Calculations with r2SCAN+D4 in VASP give the minimum direct gaps of the 15 crystals of three elements listed below. All calculations start from structures that had been relaxed with PBEsol. The mean atomic mass in the table follows from the formula alone and needs no calculation.

| crystal | structure | mean atomic mass (u) | minimum direct gap (eV) |
|---|---|---|---|
| LiClO4 | P4_2/nmc | 17.7 | 6.22 |
| BAsO4 | I-4 | 25.0 | 5.48 |
| LiGaO2 | R-3m | 27.2 | 4.96 |
| AlGaO3 | R3 | 28.9 | 4.91 |
| RbClO4 | P4_2/nmc | 30.8 | 6.29 |
| Na5BrCl4 | R-3m | 33.7 | 5.09 |
| LaAlO3 | cubic perovskite | 42.8 | 4.15 |
| AlGa2P3 | I-4m2 | 43.2 | 2.08 |
| BaClF | P4/nmm | 63.9 | 5.91 |
| In3BiO6 | R3 | 64.9 | 2.71 |
| BaBrF | P4/nmm | 78.7 | 5.33 |
| BaAg2S2 | P-3m1 | 83.4 | 1.34 |
| Cd5TeSe4 | I-4m2 | 100.6 | 0.94 |
| BaCd2As2 | P-3m1 | 102.4 | 0.84 |
| Cd4HgTe5 | R3m | 128.8 | 0.67 |

- RbClO4 has the largest minimum direct gap in the table, 6.29 eV, and Cd4HgTe5 has the smallest, at 0.67 eV.
- Crystals with a larger minimum direct gap mostly have a lower mean atomic mass.
- BaClF and AlGaO3 go against the tendency. With 5.91 eV against 4.91 eV, the minimum direct gap of BaClF is larger, while its mean atomic mass, 63.9 u, is higher than that of AlGaO3, 28.9 u.
- Another exception: BaBrF has a larger minimum direct gap than LaAlO3 (5.33 eV against 4.15 eV), yet its mean atomic mass is higher, 78.7 u compared with 42.8 u.
- Averaged over the 3 crystals that contain cadmium, the minimum direct gap is 0.82 eV. For the remaining crystals it is 4.54 eV.